## Data set of crystals of the CsCl type with Young's modulus, density and lattice parameter a

In this table, 8 crystals of the CsCl type appear with their Young's modulus, density and lattice parameter a. None of the numbers were measured. All were calculated with PBEsol in GPAW.

| crystal | Young's modulus (GPa) | density (g/cm³) | a (Å) |
|---|---|---|---|
| CdAu | 47 | 14.1 | 3.3188 |
| LaAu | 51 | 10.8 | 3.7214 |
| ZnCu | 103 | 8.7 | 2.9129 |
| ScPt | 123 | 11.5 | 3.2625 |
| ZrRu | 222 | 9.5 | 3.2295 |
| VRu | 226 | 9.6 | 2.9749 |
| HfRu | 268 | 14.0 | 3.2103 |
| FeSi | 307 | 6.7 | 2.7449 |

At the top end of the Young's modulus range stands FeSi with 307 GPa. The bottom end is CdAu with 47 GPa. A larger lattice parameter a usually comes with a lower Young's modulus in this table, with some exceptions. Not every pair follows this. ZrRu has a larger lattice parameter a than ZnCu, 3.2295 Å against 2.9129 Å, yet its Young's modulus is higher: 222 GPa against 103 GPa.